**Table of formation energy and transverse speed of sound for crystals that contain lead**

The table lists the formation energy and transverse speed of sound of 9 crystals that contain lead, calculated with vdW-DF-C09 in SIESTA.

| crystal | structure | formation energy (eV/atom) | transverse speed of sound (km/s) |
|---|---|---|---|
| PbTiO3 | cubic perovskite | −2.603 | 3.56 |
| Sr2PbO4 | I4/mmm | −2.212 | 2.90 |
| BaPbO3 | cubic perovskite | −2.005 | 2.90 |
| TaPb2BiO6 | Pmna | −1.857 | 2.14 |
| CdPbSeS | R3m | −0.608 | 1.83 |
| Ba3Al2Pb2 | Immm | −0.537 | 1.79 |
| Ag2PbS2 | P-3m1 | −0.370 | 1.66 |
| PdPb2 | I4/mmm | −0.142 | 1.03 |
| GePb3C2 | Imm2 | 1.177 | 1.79 |

- On the whole, the formation energy is lower where the transverse speed of sound is higher.
- Against this tendency, GePb3C2 has a higher transverse speed of sound than Ag2PbS2 (1.79 km/s against 1.66 km/s) and still a higher formation energy (1.177 eV/atom against −0.370 eV/atom).
- A mean transverse speed of sound of 2.88 km/s is found for the 4 crystals that contain oxygen, and one of 1.62 km/s for the others.
- Of all the crystals listed, PbTiO3 has the highest transverse speed of sound (3.56 km/s) and PdPb2 the lowest (1.03 km/s).